Results for crystals that contain nickel: minimum optical phonon frequency and maximum zone-centre phonon frequency without LO shift

The table lists the minimum optical phonon frequency and maximum zone-centre phonon frequency without LO shift of 7 crystals that contain nickel, calculated with EAM in LAMMPS. The mean atomic mass is not a calculated result but follows directly from the formula.

| crystal | structure | min. optical phonon at Γ (cm⁻¹) | max. phonon at Γ, no LO shift (cm⁻¹) | mean atomic mass (u) |
|---|---|---|---|---|
| Ta2Ni | antifluorite | 132.8 | 248.8 | 140.2 |
| Ni9PdPt2 | Cmmm | 66.3 | 289.2 | 85.4 |
| Fe2CoNi5 | P4/mmm | 112.3 | 311.3 | 58.0 |
| Co2NiPdPt2 | C2/m | 81.6 | 257.4 | 112.2 |
| Co10NiPt5 | Pm | 65.8 | 296.8 | 101.5 |
| Co2NiW3 | P-3m1 | 106.8 | 245.2 | 121.3 |
| NiCu2Ag | P2/m | 35.0 | 251.7 | 73.4 |

Of the crystals in the table, Fe2CoNi5 has the highest maximum zone-centre phonon frequency without LO shift, at 311.3 cm⁻¹, and Co2NiW3 has the lowest maximum zone-centre phonon frequency without LO shift, at 245.2 cm⁻¹. In general, a higher mean atomic mass goes with a lower maximum zone-centre phonon frequency without LO shift in this table. The tendency does not hold for Co10NiPt5 and NiCu2Ag. Although Co10NiPt5 has a higher mean atomic mass (101.5 u against 73.4 u), its maximum zone-centre phonon frequency without LO shift is higher (296.8 cm⁻¹ against 251.7 cm⁻¹).